A table of minimum direct gaps for crystals of space group Pmmn

For this exercise we took 8 crystals of space group Pmmn and calculated their minimum direct gaps with HSE06@PBE, using GPAW. The results are in the table. All structures had been relaxed with PBE before we ran the calculations described here. We did not calculate the mean atomic mass. It came straight from the formula of each crystal.

\begin{tabular}{lrr}
\hline
crystal & mean atomic mass (u) & minimum direct gap (eV) \\
\hline
MgZnO2 & 30 & 3.79 \\
CsNa2BO3 & 34 & 5.06 \\
Nb2O5 & 38 & 5.06 \\
HfGeO4 & 53 & 3.19 \\
ZrHfO4 & 56 & 6.21 \\
ZrHfS4 & 66 & 1.81 \\
ZrHfSe4 & 98 & 1.14 \\
Pb2SeS & 131 & 0.83 \\
\hline
\end{tabular}

The largest minimum direct gap in the table belonged to ZrHfO4, with 6.21 eV, and the smallest to Pb2SeS, with 0.83 eV. The mean atomic mass and the minimum direct gap tended to move in opposite directions. Crystals whose mean atomic mass was higher mostly had a minimum direct gap that was smaller.

Not all crystals followed this. Compared with MgZnO2, ZrHfO4 had a higher mean atomic mass, 56 u against 30 u, and still a larger minimum direct gap, 6.21 eV against 3.79 eV. The mean minimum direct gap was 4.66 eV for the 5 crystals that contain oxygen and 1.26 eV for all the others. We then looked at a series in which one element moved down its group while the rest stayed the same: ZrHfO4 6.21 eV, ZrHfS4 1.81 eV, ZrHfSe4 1.14 eV. Here the minimum direct gap fell each time.